# Calculated density of states near the Fermi level and maximum shift of a host atom for point defects in crystals that contain sodium

The following 12 point defects in crystals that contain sodium were calculated with r2SCAN in VASP, and the table reports their density of states near the Fermi level and maximum shift of a host atom.

| crystal | crystal structure | defect | DOS within 0.4 eV of the Fermi level (states/eV per atom) | max. shift of a host atom (Å) |
|---|---|---|---|---|
| Th3Na | Cu3Au type | Th interstitial, cell of 33 atoms | 1.31 | 3.76 |
| NaTi2O4 | spinel | N interstitial, cell of 29 atoms | 0.32 | 1.13 |
| Ba3NaN | P6_3/mmc | B interstitial, cell of 31 atoms | 0.75 | 1.08 |
| NaLaNi4Si2 | P-6m2 | Na interstitial, cell of 33 atoms | 0.59 | 0.44 |
| NaPt2 | cubic Laves | O interstitial, cell of 25 atoms | 0.41 | 0.24 |
| Na5Cd2As3 | I4/mmm | Na interstitial, cell of 31 atoms | 0.13 | 0.18 |
| Na2Li4HgPb | P4/mmm | Li-on-Hg antisite, cell of 32 atoms | 0.36 | 0.14 |
| Na2CdPb | F-43m | Pb-on-Cd antisite, cell of 32 atoms | 0.20 | 0.13 |
| NaPt3B | P6/mmm | B vacancy, cell of 29 atoms | 0.33 | 0.12 |
| Na2H | CdI2 type | H interstitial, cell of 28 atoms | 0.16 | 0.08 |
| NaAlSi | P4/nmm | Al vacancy, cell of 23 atoms | 0.21 | 0.08 |
| NaCu4S4 | P-3m1 | Cu vacancy (4-fold site), cell of 35 atoms | 0.30 | 0.07 |

Crystals with a higher density of states near the Fermi level tend to have a larger maximum shift of a host atom as well, although the trend is not without exceptions. The trend does not hold for the Cu vacancy in NaCu4S4 and the Na interstitial in Na5Cd2As3. Although the density of states near the Fermi level of the Cu vacancy in NaCu4S4 is higher (0.30 states/eV per atom compared with 0.13 states/eV per atom), its maximum shift of a host atom of 0.07 Å is smaller than the 0.18 Å of the Na interstitial in Na5Cd2As3.